Calculations with SCAN in VASP 6.6.1 were carried out for 14 crystals that contain silicon. The resulting minimum direct gaps are summarized in the table. The crystal structures had previously been relaxed with PBEsol. It should be kept in mind that the mean atomic mass follows from the formula and is not a calculated result.

| crystal | structure | mean atomic mass (u) | minimum direct gap (eV) |
|---|---|---|---|
| MgSiN2 | R-3m | 20 | 5.92 |
| TiSiO4 | F-43m | 23 | 4.83 |
| Mg2SiGeO6 | R3 | 25 | 5.43 |
| Si2GeN4 | Cc | 26 | 3.83 |
| HfSiCO6 | P1 | 35 | 5.26 |
| SnSiO4 | P2_1 | 35 | 3.13 |
| SnSiO4 | P2_1/c | 35 | 2.73 |
| Si5Ge | P3m1 | 36 | 1.80 |
| HfSi2N4 | Cc | 42 | 2.39 |
| Si2PbN4 | P2_1/m | 46 | 1.24 |
| SiSnS4 | C2 | 46 | 1.97 |
| Si3Sn | Fmm2 | 51 | 0.53 |
| SiGe3 | R-3m | 61 | 0.44 |
| Mg2SiSnSb4 | I-4 | 85 | 0.97 |

In most cases, the mean atomic mass is lower where the minimum direct gap is larger. One deviation is seen for HfSiCO6 compared with Si2GeN4: the minimum direct gap is larger for HfSiCO6 (5.26 eV) than for Si2GeN4 (3.83 eV), whereas the mean atomic mass of HfSiCO6 (35 u) is higher than that of Si2GeN4 (26 u). Averaged over the 5 crystals that contain oxygen, the minimum direct gap is 4.28 eV. For the other crystals, the average is 2.12 eV.